# Computed volume per atom and band gap of crystals that contain hydrogen

Using VASP with PBE, I obtained volume per atom and band gap for 9 crystals that contain hydrogen. These are listed in the table.

```
crystal    structure  volume per atom (Å³)  band gap (eV)
BaH2            Pnma                  18.5          2.842
W3H8            Cmmm                   8.3          0.000
Tl2HCl        P4/mbm                  25.8          0.975
SrHBr         P4/nmm                  22.3          3.825
GaHO2           Pnnm                   8.0          3.081
Li2Au3H6        C2/m                  12.5          0.000
AlTl4AgH8       Cmmm                  18.4          0.000
Sr2H3I         P-3m1                  20.1          2.067
Na4LiH5       I4/mmm                  13.0          3.651
```

In this table, knowing the band gap of a crystal tells me little about its volume per atom.

With PBE, calculated band gaps usually come out smaller than measured values.